Outward shift of the neighbours, density of states near the Fermi level and maximum shift of a host atom of aluminium vacancies, a worked exercise

We begin with a table of 10 aluminium vacancies, giving the outward shift of the neighbours, density of states near the Fermi level and maximum shift of a host atom of each as calculated with r2SCAN in the unnamed program.

```
crystal     crystal structure                                                                  defect  mean outward shift of neighbours (Å)  DOS within 0.4 eV of the Fermi level (states/eV per atom)  max. shift of a host atom (Å)
Al2Cu                    Cmcm                    Al vacancy (next to 6 Al and 6 Cu), cell of 35 atoms                                 -0.06                                                        0.3                          0.508
Al4Cu9                  P-43m                             Al vacancy (11-fold site), cell of 51 atoms                                 -0.09                                                        0.2                          0.274
Al8Mo3                   C2/m                              Al vacancy (site 1 of 4), cell of 32 atoms                                 -0.05                                                        0.3                          0.258
Al3Ni                    Cmmm                   Al vacancy (next to 10 Al and 2 Ni), cell of 31 atoms                                 -0.04                                                        0.4                          0.177
Al6CoNiCu2               P3m1              Al vacancy (next to 6 Al, 3 Co and 3 Cu), cell of 29 atoms                                 -0.04                                                        0.3                          0.116
Al5Co4Pt               P4/mmm                              Al vacancy (site 1 of 3), cell of 39 atoms                                 -0.04                                                        0.4                          0.083
Ti4Al5Ag               P4/mmm                              Al vacancy (site 1 of 3), cell of 39 atoms                                 -0.01                                                        0.7                          0.067
TiTaAl2                P4/mmm                                            Al vacancy, cell of 31 atoms                                 -0.02                                                        0.6                          0.047
Al2Mo                  P4/mmm  Al vacancy, +0.75% biaxial strain in the (001) plane, cell of 47 atoms                                 -0.02                                                        0.5                          0.033
AlW2N                P6_3/mmc                                            Al vacancy, cell of 31 atoms                                  0.00                                                        0.5                          0.029
```

Crystals with a larger maximum shift of a host atom tend, on the whole, to have a smaller outward shift of the neighbours. Compare the Al vacancy in Ti4Al5Ag with the Al vacancy in Al2Mo. The maximum shift of a host atom of the Al vacancy in Ti4Al5Ag is larger (0.067 Å against 0.033 Å), while its outward shift of the neighbours is larger (-0.01 Å against -0.02 Å). Looking down the maximum shift of a host atom column, the values run from 0.029 Å for the Al vacancy in AlW2N up to 0.508 Å for the Al vacancy in Al2Cu. Averaged over the 3 crystals that contain copper, the maximum shift of a host atom comes to 0.299 Å, compared with 0.099 Å for the rest.